## Electron affinity, ionisation energy and minimum direct gap of films that contain oxygen

For 18 films that contain oxygen, the electron affinity, ionisation energy and minimum direct gap were calculated with rSCAN using VASP 6.6.1, and the results are collected below. Each crystal structure had first been relaxed with PBE, and these calculations build on that.

```
crystal           crystal structure                     film  electron affinity (eV)  ionisation energy (eV)  minimum direct gap (eV)
LiBO2(110)                    I-42d                    8.9 Å                    0.66                    6.92                     6.52
MgO(10-10)                 P6_3/mmc                   15.2 Å                    1.96                    5.58                     3.62
BaWO4(001)                   I4_1/a                    6.5 Å                    2.30                    7.23                     4.92
Y2O3(010)                      Pbcn                   11.6 Å                    2.37                    5.67                     3.36
LiO(11-20)                 P6_3/mmc                    7.9 Å                    2.54                    4.90                     2.36
ZrO2(100)                  I4_1/amd                   10.1 Å                    2.68                    6.85                     4.42
ZnBeO2(11-20)                  P3m1                    4.5 Å                    3.42                    6.52                     3.12
HfO2(010)                    Pca2_1                   10.1 Å                    3.52                    7.46                     4.01
ZrHfO4(010)                       –   10 Å, O at the surface                    3.66                    7.44                     3.84
ZrTiO4(100)                       –    8 Å, O at the surface                    3.92                    7.19                     3.55
HfTiO4(100)                   I-4m2                    7.8 Å                    3.93                    7.25                     3.62
Zr2Ti2SeO7(100)                   –   8 Å, Se at the surface                    4.60                    7.37                     2.77
ZrHfSeO3(010)                     –  10 Å, Se at the surface                    4.63                    6.83                     2.48
In2Si2O7(110)                  C2/m                   15.7 Å                    4.92                    7.65                     2.90
TaAlO4(110)                  I4_1md                    9.2 Å                    4.92                    8.41                     3.49
Li2NbSbO6(11-20)                R-3                   10.4 Å                    5.07                    7.56                     2.50
SiGeO4(100)                    Cmmm                   12.3 Å                    5.34                    8.52                     3.18
SnSiO4(100)                    P2_1                    9.3 Å                    5.60                    8.58                     3.00
```

In general, where the electron affinity is larger, the ionisation energy is higher too, with some exceptions. ZrHfSeO3(010) and HfO2(010) go against this: ZrHfSeO3(010) has an electron affinity of 4.63 eV and HfO2(010) one of 3.52 eV, but the ionisation energy is 6.83 eV for ZrHfSeO3(010) and 7.46 eV for HfO2(010), so that of ZrHfSeO3(010) is lower.